# Worked example: elastic constant C13 and lattice parameter c of crystals with the wurtzite structure

Here are 18 crystals with the wurtzite structure together with their elastic constant C13 and lattice parameter c. These values are calculated, not measured: the method is SevenNet-0, and the program is SevenNet.

| crystal | C13 (GPa) | c (Å) |
|---|---|---|
| BeO | 97.9 | 4.398 |
| CuH | 132.4 | 4.557 |
| MgO | 82.0 | 5.176 |
| InN | 70.9 | 5.804 |
| CdO | 71.8 | 5.855 |
| BeSe | 35.9 | 6.043 |
| AlP | 57.0 | 6.358 |
| WN | 218.9 | 6.461 |
| MgS | 36.4 | 6.535 |
| SiGe | 52.1 | 6.586 |
| BeTe | 39.7 | 6.596 |
| ZnSe | 35.8 | 6.664 |
| AlAs | 38.5 | 6.666 |
| InP | 35.4 | 6.856 |
| CdS | 38.1 | 6.863 |
| InAs | 26.9 | 7.158 |
| GeSn | 32.9 | 7.171 |
| AlSb | 36.0 | 7.215 |

Comparing the columns, crystals with a higher elastic constant C13 mostly have a smaller lattice parameter c. An exception appears with BeTe and BeSe. Although BeTe has the higher elastic constant C13 (39.7 GPa against 35.9 GPa), its lattice parameter c of 6.596 Å is larger than the 6.043 Å of BeSe. Going down the group in the series AlP 57.0 GPa, AlAs 38.5 GPa, AlSb 36.0 GPa, the elastic constant C13 drops steadily from one crystal to the next. Reading down the elastic constant C13 column, WN has the highest value at 218.9 GPa, and InAs has the lowest at 26.9 GPa.